The following table contains calculated values: the density and volume per atom of 10 crystals that contain aluminium, obtained with RPBE in SIESTA 5.4.2. The mean atomic mass follows from the formula and is therefore not a calculated result.

```
crystal,density (g/cm³),mean atomic mass (u),volume per atom (Å³)
InAlSb2 (R3m),4.65,96,34.413
AlGa5Sb5P (Cm),4.72,85,29.794
SrAl2Ge2 (P-3m1),3.91,57,24.389
Al2GaAs2P (P3m1),3.58,51,23.512
SrCaAl4Si4 (P2/m),2.58,35,22.421
La2AlBiO6 (P-6m2),6.05,61,16.723
TiAl3 (I4/mmm),3.32,32,16.110
Al2NiRu (P4mm),6.77,53,13.104
AlGaCO (P3m1),4.08,31,12.690
MgAlHC (P4/mmm),2.58,16,10.344
```

The largest volume per atom is found for InAlSb2 and the smallest for MgAlHC. In general, a higher mean atomic mass goes together with a larger volume per atom. Compare La2AlBiO6 with Al2GaAs2P. The mean atomic mass is higher for La2AlBiO6 (61 u, against 51 u), while the volume per atom of La2AlBiO6 is smaller (16.723 Å³, against 23.512 Å³). Comparing Al2NiRu with SrCaAl4Si4 yields one more exception: the mean atomic mass is higher for Al2NiRu (53 u) than for SrCaAl4Si4 (35 u), but the volume per atom of Al2NiRu (13.104 Å³) is smaller than that of SrCaAl4Si4 (22.421 Å³).

Calculations of this kind do not show whether all of these crystals can be made, and some of them exist only on paper.